Calculated outward shift of the neighbours and maximum shift of a host atom of germanium vacancies

We computed the outward shift of the neighbours and maximum shift of a host atom of 11 germanium vacancies at the PBE level in VASP 6.6.1, and the table gathers the values.

```
crystal     crystal structure                                                               defect  mean outward shift of neighbours (Å)  max. shift of a host atom (Å)
Si3Ge3Sn2                  Pm                 Ge vacancy (next to 2 Ge and 2 Si), cell of 31 atoms                                 -0.64                            2.2
GeSb2Te3Se                  –                                  Ge vacancy, sheet, cell of 27 atoms                                  0.06                            0.3
SiGe                     P3m1                           Ge vacancy (site 1 of 6), cell of 35 atoms                                 -0.32                            0.3
Ge7Sn                    P3m1                           Ge vacancy (site 5 of 7), cell of 31 atoms                                 -0.22                            0.3
Si4Ge6SnPb                 Pm                           Ge vacancy (site 6 of 6), cell of 23 atoms                                 -0.28                            0.6
Si4Ge                      Cm                           Ge vacancy (site 2 of 2), cell of 29 atoms                                 -0.33                            0.4
Ge2Sb2Te5                  Cm                           Ge vacancy (site 1 of 2), cell of 35 atoms                                 -0.02                            0.4
Si5Ge6Sn                   Pm                           Ge vacancy (site 5 of 6), cell of 23 atoms                                 -0.16                            0.3
Si3Ge2O10                Imm2                                         Ge vacancy, cell of 29 atoms                                 -0.34                            1.3
GeO2                 P4_2/mnm  Ge vacancy, −2% biaxial strain in the (001) plane, cell of 23 atoms                                  0.07                            0.1
Si2GeSnC2                P3m1                                         Ge vacancy, cell of 23 atoms                                 -0.44                            0.5
```

The Ge vacancy in Si3Ge3Sn2 has the largest maximum shift of a host atom in the table, at 2.2 Å, and the Ge vacancy in GeO2 has the smallest maximum shift of a host atom, at 0.1 Å. Crystals with a larger maximum shift of a host atom mostly show a smaller outward shift of the neighbours, although not every pair need follow this. The trend does not hold for the Ge vacancy in Ge2Sb2Te5 and the Ge vacancy in SiGe. Although the maximum shift of a host atom of the Ge vacancy in Ge2Sb2Te5 is larger (0.4 Å versus 0.3 Å), its outward shift of the neighbours (-0.02 Å) is larger than that of the Ge vacancy in SiGe (-0.32 Å).